# Computed substitution energy, change in volume per atom and distance to the site's neighbours of carbon-doped crystals

The table contains 16 carbon-doped crystals together with their substitution energy, change in volume per atom and distance to the site's neighbours, which were calculated with r2SCAN+rVV10 in the unnamed plane-wave code.

| crystal | crystal structure | defect | substitution energy (eV) | change in volume (%) | mean distance to neighbours (Å) |
|---|---|---|---|---|---|
| Cu2ZnSnSe4 | I-42m | C-doped, cell of 32 atoms | 3.954 | -3.4 | 1.9741 |
| ZnSe | wurtzite | C-doped, cell of 36 atoms | 5.980 | -3.2 | 1.9977 |
| GaSb | zinc blende | C-doped, cell of 32 atoms | 4.246 | -2.6 | 2.3178 |
| AlBP2 | C2/m | C-doped, cell of 48 atoms | 2.089 | -2.5 | 1.8491 |
| Ge2Sb2Te5 | P-3m1 | C-doped, cell of 36 atoms | 4.316 | -2.1 | 2.2935 |
| Sb2S3 | Pnma | C-doped, cell of 40 atoms | 5.059 | -0.9 | 2.1734 |
| SnS2 | Fd-3m | C-doped, cell of 24 atoms | 5.505 | -0.5 | 2.2235 |
| W2N3 | P6_3/mmc | C-doped, cell of 40 atoms | 2.392 | 0.2 | 2.0258 |
| Hf5N4 | R-3m | C-doped, cell of 36 atoms | 1.227 | 0.4 | 2.2550 |
| GaAlN2 | P3m1 | C-doped, cell of 48 atoms | 4.078 | 0.5 | 1.9485 |
| HfTi2N3 | P2/m | C-doped, cell of 24 atoms | 1.622 | 0.6 | 2.1413 |
| Sc3InN4 | P4/mmm | C-doped, cell of 32 atoms | 4.066 | 0.7 | 2.2842 |
| Sc3Ga2InN6 | Cm | C-doped, cell of 24 atoms | 4.120 | 1.1 | 2.2353 |
| SiO2 | P4_2/mnm | C-doped, cell of 48 atoms | 9.245 | 1.3 | 1.8921 |
| ZrSiO4 | I4_1/amd | C-doped, cell of 36 atoms | 8.898 | 1.3 | 1.7780 |
| PbTiO3 | P4mm | C-doped, cell of 30 atoms | 8.133 | 1.3 | 2.0380 |

C-doped GaSb had the largest distance to the site's neighbours of all the crystals, 2.3178 Å, whereas the distance to the site's neighbours of C-doped ZrSiO4 was the smallest, 1.7780 Å. I looked for a link between substitution energy and distance to the site's neighbours but found none that was clear in these data. The mean distance to the site's neighbours was 1.9027 Å for the 3 crystals that contain oxygen and 2.1322 Å for the remaining ones.

The defect energies were for neutral defects, with atoms exchanged with the pure elements.